## Films with (110) faces, calculated band gap, electron affinity and ionisation energy

The following table gives band gap, electron affinity and ionisation energy for 11 films with (110) faces. These are calculated values, obtained with VASP 6.6.1 at the HSEsol level. Relaxed structures from PBEsol served as the starting point for these calculations.

| crystal | crystal structure | film | band gap (eV) | electron affinity (eV) | ionisation energy (eV) |
|---|---|---|---|---|---|
| SiO2(110) | I-42d | 5.3 Å | 5.942 | 2.87 | 8.808 |
| TiO2(110) | I4_1/amd | 6.7 Å | 3.681 | 3.89 | 7.571 |
| AlN(110) | rock salt | 8.6 Å | 2.192 | 3.21 | 5.403 |
| LaTaN2O(110) | Fmmm | 11.2 Å | 2.107 | 3.28 | 5.388 |
| AlSb(110) | zinc blende | 4.4 Å | 2.027 | 3.62 | 5.651 |
| In2AsP(110) | – | 9 Å, P at the surface | 1.544 | 4.01 | 5.551 |
| InCuSe2(110) | I-42d | 8.2 Å | 1.535 | 4.22 | 5.757 |
| In2SbAs(110) | – | 9 Å, Sb at the surface | 1.243 | 3.66 | 4.906 |
| InAs(110) | zinc blende | 12.9 Å | 1.190 | 4.11 | 5.302 |
| Pb2SeS(110) | P4/mmm | 9.0 Å | 1.054 | 3.63 | 4.683 |
| HgTe(110) | zinc blende | 14.0 Å | 0.824 | 4.48 | 5.302 |

The band gap ranges from 0.824 eV for HgTe(110) to 5.942 eV for SiO2(110). There is a general tendency for the ionisation energy to be higher where the band gap is larger.

Compare AlN(110) with InCuSe2(110): band gap 2.192 eV against 1.535 eV, ionisation energy 5.403 eV against 5.757 eV. Here the larger band gap comes with a lower ionisation energy, contrary to the tendency. LaTaN2O(110) and In2AsP(110) should be flagged as well. In spite of the larger band gap of LaTaN2O(110) (2.107 eV, compared with 1.544 eV for In2AsP(110)), the ionisation energy of LaTaN2O(110) is lower, at 5.388 eV against 5.551 eV. Averaged over the 3 crystals that contain oxygen, the band gap is 3.910 eV. For the others the mean is 1.451 eV.